## Crystals that contain tin: band gaps

The following table gives the band gaps of 8 crystals that contain tin. The values are results of PBEsol+D3(BJ) calculations carried out in SIESTA. The structures used here come from an earlier relaxation carried out with PBE. The column of mean atomic mass derives from the formula alone, not from the calculations.

| crystal | band gap (eV) | mean atomic mass (u) |
|---|---|---|
| MgSnAs2 (I-42d) | 0.367 | 73.21 |
| BaAg2SnS4 (I222) | 0.470 | 75.00 |
| GeSnO4 (Pmn2_1) | 0.473 | 42.56 |
| Tl2SnPbI6 (P4/mmm) | 0.707 | 149.61 |
| Si7SnC8 (P3m1) | 0.707 | 25.71 |
| Rb2SnPbI6 (P4/mmm) | 0.760 | 125.82 |
| Cs2SnPbI6 (P4/mmm) | 0.792 | 135.31 |
| SnSiO4 (P-42_1m) | 1.462 | 35.13 |

The band gap ranges from 0.367 eV for MgSnAs2 to 1.462 eV for SnSiO4. As far as this table goes, the band gap does not follow the mean atomic mass in any clear way.